### Calculated maximum zone-centre phonon frequency without LO shift, elastic constant C13 and elastic constant C33 for crystals of two elements

The table below gives maximum zone-centre phonon frequency without LO shift, elastic constant C13 and elastic constant C33 for 13 crystals of two elements, all calculated with HSE06 using the unnamed code.

```
crystal  structure  max. phonon at Γ, no LO shift (cm⁻¹)  C13 (GPa)  C33 (GPa)
RuO2        rutile                                   716     214.10     606.72
Ti3N        P6_322                                   597     100.71     358.51
Y2O3         P-3m1                                   504      98.95     184.74
Al3Rh     P6_3/mmc                                   397      48.11     327.19
V2Al        I4/mmm                                   354     102.56     252.25
Y2S3         P-3m1                                   309      57.98      82.82
V3Mo        P4/mmm                                   298     231.16     253.89
InMo3       P4/mmm                                   291     132.67     229.24
Cu2Ir    CdI2 type                                   237     113.11     309.31
Nb2V        I4/mmm                                   204     149.04     247.45
Pt3Re       I4/mmm                                   196     250.08     480.87
NbPt2       I4/mmm                                   177     175.07     480.94
AuPb     NiAs type                                   142      50.60     125.83
```

I looked for a link between maximum zone-centre phonon frequency without LO shift and elastic constant C13 here and did not find a clear one. The highest maximum zone-centre phonon frequency without LO shift in the table belongs to RuO2 (716 cm⁻¹), the lowest to AuPb (142 cm⁻¹).